### Crystals that contain magnesium: mean nearest-neighbour distance and effective hole mass

The table below lists 14 crystals that contain magnesium with their mean nearest-neighbour distance and effective hole mass. All values were calculated with PBE+D4 in CP2K.

| crystal | structure | mean nearest-neighbour distance (Å) | hole mass (mₑ) |
|---|---|---|---|
| MgZn2CdO4 | Amm2 | 2.01 | 0.51 |
| MgZn3CdTe5 | R3m | 2.68 | 0.26 |
| MgZn2Se2S | I-4m2 | 2.43 | 0.34 |
| Mg5ZnO6 | Cmmm | 2.12 | 0.84 |
| MgZn2Se3 | I-4m2 | 2.49 | 0.30 |
| Mg3CdSe2S2 | Cm | 2.48 | 0.57 |
| BaMgSe2 | R-3m | 2.93 | 0.34 |
| MgHgS2 | P-4m2 | 2.49 | 0.34 |
| MgZn2S3 | I-4m2 | 2.36 | 0.45 |
| MgZn2O3 | I-4m2 | 1.99 | 0.65 |
| Mg4Zn3CdTe8 | R3m | 2.70 | 0.22 |
| Mg4ZnCd3Te8 | R3m | 2.76 | 0.22 |
| Mg5ZnS6 | Cmmm | 2.58 | 0.54 |
| MgZn3CdS5 | R3m | 2.36 | 0.55 |

The largest mean nearest-neighbour distance in the table belongs to BaMgSe2 (2.93 Å). The smallest mean nearest-neighbour distance belongs to MgZn2O3 (1.99 Å). On the whole, a larger mean nearest-neighbour distance goes with a smaller effective hole mass in this table. Expect some exceptions. The tendency does not hold for Mg5ZnS6 and MgZn2Se2S. The mean nearest-neighbour distance of Mg5ZnS6 is 2.58 Å and that of MgZn2Se2S is 2.43 Å, but the effective hole mass of Mg5ZnS6 (0.54 mₑ) is larger than that of MgZn2Se2S (0.34 mₑ).

A calculated crystal is not always one that can be made. Some of the crystals here exist only on paper, and calculations like these cannot settle the question.